Results for crystals of three elements: Fermi velocity and density of states near the Fermi level

Calculations with WC in GPAW gave the Fermi velocity and density of states near the Fermi level of the 10 crystals of three elements listed here. Structural relaxation had been done earlier with PBEsol, and those structures were used as input.

```
crystal           mean Fermi velocity (×10⁵ m/s)  DOS within 0.2 eV of the Fermi level (states/eV per atom)
Fe2CoPt (I4/mmm)                             3.0                                                       1.12
MnCoTe2 (P-3m1)                              3.2                                                       0.77
TiTaAl2 (Cmmm)                               4.4                                                       0.61
TiSnSe (P3m1)                                4.1                                                       0.60
PdPtTe2 (P-3m1)                              5.8                                                       0.51
TaW2Mo (P2/m)                                7.7                                                       0.38
Ta2SiGe (Pmm2)                               6.9                                                       0.36
TiTaC2 (R-3m)                                6.7                                                       0.29
CdSnSe2 (P4/mmm)                             7.3                                                       0.20
PdPtTe2 (Pmmm)                               5.2                                                       0.19
```

At 7.7 ×10⁵ m/s, TaW2Mo showed the highest Fermi velocity of the table. Fe2CoPt showed the lowest Fermi velocity, at 3.0 ×10⁵ m/s. As a tendency, the Fermi velocity was lower for crystals with a higher density of states near the Fermi level. TaW2Mo and PdPtTe2 (Pmmm) did not follow this tendency. TaW2Mo had the higher density of states near the Fermi level of the two (0.38 states/eV per atom against 0.19 states/eV per atom), but its Fermi velocity of 7.7 ×10⁵ m/s was higher than the 5.2 ×10⁵ m/s of PdPtTe2 (Pmmm). The 4 crystals that contain tantalum had a mean Fermi velocity of 6.4 ×10⁵ m/s, the others one of 4.8 ×10⁵ m/s.